**Single layers: work function and density of states near the Fermi level**

The table lists the work function and density of states near the Fermi level of 11 single layers, calculated with PBEsol in GPAW 26.7.0.

```
crystal	work function (eV)	DOS within 0.2 eV of the Fermi level (states/eV per atom)
Ta2SnS6	5.543	0.205
GaSbTeSe2	5.304	0.341
SnTe2	5.056	0.494
CuSe	5.629	0.636
SbTe2	5.047	0.685
AgF	7.352	0.434
YH	4.027	0.888
YCI	4.481	0.278
Ta3NbS8	6.029	0.718
FeClO	6.281	0.966
ReTe2	3.833	0.702
```

In this table, density of states near the Fermi level and work function show no clear relation. AgF has the largest work function in the table, 7.352 eV, and ReTe2 the smallest work function, 3.833 eV.